### Results for crystals of three elements: band gaps

Calculations with HSE06 in VASP 6.6.1 yield the band gaps of 8 crystals of three elements, which the table collects. All structures used here had first been relaxed with r2SCAN. The mean atomic mass is not a result of the calculations but follows directly from the formula.

| crystal | structure | band gap (eV) | mean atomic mass (u) |
|---|---|---|---|
| BaTiO3 | P2_1/m | 5.630 | 47 |
| ZrTiO4 | I-4m2 | 3.736 | 34 |
| Zn3CdO4 | R-3m | 1.896 | 47 |
| Al2GeSe | I-42d | 1.849 | 51 |
| NaBiTe2 | R-3m | 1.563 | 122 |
| Al5Sb2P3 | Cm | 1.385 | 47 |
| Si3Ge4Sn | Cc | 0.654 | 62 |
| Ga6SbP5 | P3m1 | 0.281 | 58 |

As a tendency, the mean atomic mass is lower in those crystals whose band gap is larger. Al2GeSe and Al5Sb2P3 depart from this pattern. The band gap is larger for Al2GeSe (1.849 eV) than for Al5Sb2P3 (1.385 eV), yet the mean atomic mass of Al2GeSe, at 51 u, is higher than the 47 u found for Al5Sb2P3. The mean band gap is 3.754 eV for the 3 crystals that contain oxygen and 1.146 eV for the others.